Calculation record: electron affinity, band gap and ionisation energy of films that contain sulfur

This table contains 9 films that contain sulfur. For each, the electron affinity, band gap and ionisation energy were calculated with MS2 in VASP. Structural relaxation was done in advance, with PBE.

\begin{tabular}{lrrrrr}
\hline
crystal & crystal structure & film & electron affinity (eV) & band gap (eV) & ionisation energy (eV) \\
\hline
Ge3TeSeS(010) & Cm & 10.0 Å & 4.34 & 0.75 & 5.087 \\
Ge2TeS(010) & Cm & 6.0 Å & 4.28 & 0.83 & 5.107 \\
PbSnS2(10-10) & R-3m & 7.3 Å & 4.22 & 0.90 & 5.123 \\
CdSbS2Cl(001) & Pnma & 19.2 Å & 4.53 & 1.05 & 5.581 \\
NaScTeS(11-20) & R3m & 6.0 Å & 3.51 & 1.27 & 4.782 \\
Cd3Se2S(110) & – & 13 Å, S at the surface & 4.55 & 1.37 & 5.922 \\
Cd5Se2S3(11-20) & R3m & 4.3 Å & 3.79 & 2.27 & 6.064 \\
SiS2(110) & I-42d & 14.0 Å & 4.16 & 2.85 & 7.011 \\
Mg3Se2S(11-20) & P3m1 & 8.3 Å & 3.07 & 3.40 & 6.465 \\
\hline
\end{tabular}

The band gap ranges from 0.75 eV for Ge3TeSeS(010) to 3.40 eV for Mg3Se2S(11-20). As a tendency, the crystals with the larger band gaps also have the higher ionisation energies.

The tendency does not hold for NaScTeS(11-20) compared with Ge2TeS(010). Although the band gap of NaScTeS(11-20) is larger, at 1.27 eV against 0.83 eV, its ionisation energy of 4.782 eV is lower than the 5.107 eV of Ge2TeS(010). The mean band gap is 0.95 eV among the 3 crystals that contain tellurium and 1.97 eV among the others.